### Formation energy, density and minimum direct gap across crystals that contain scandium

Each of the 8 crystals that contain scandium below appears with its formation energy, density and minimum direct gap. The values come from calculations with PBEsol in the unnamed plane-wave code.

```
crystal       structure  formation energy (eV/atom)  density (g/cm³)  minimum direct gap (eV)
LuScSi2O7            C2                       −3.26             4.91                      4.8
ScTaO4             C2/c                       −3.22             7.39                      3.9
Sc6TeO12            R-3                       −3.15             4.58                      3.5
ScNbS4              I-4                       −1.05             2.73                      2.1
ScGa2Cu3O6         C2/m                       −1.70             5.70                      1.5
YSc2AlN4             Cm                       −1.69             4.78                      1.2
Sc2GaN3            P3m1                       −1.34             4.48                      0.8
Sc4Al2GaInN8       P2/m                       −1.25             5.25                      0.8
```

At the top of the range in formation energy stands ScNbS4 with −1.05 eV/atom. At the bottom stands LuScSi2O7 with −3.26 eV/atom. Crystals with a larger minimum direct gap tend to have a lower formation energy. Compare ScNbS4 with YSc2AlN4: the minimum direct gap of ScNbS4, 2.1 eV, exceeds that of YSc2AlN4, 1.2 eV, yet the formation energy of ScNbS4, −1.05 eV/atom, is higher than the −1.69 eV/atom of YSc2AlN4. The 4 crystals that contain oxygen have a mean formation energy of −2.83 eV/atom, the others one of −1.33 eV/atom.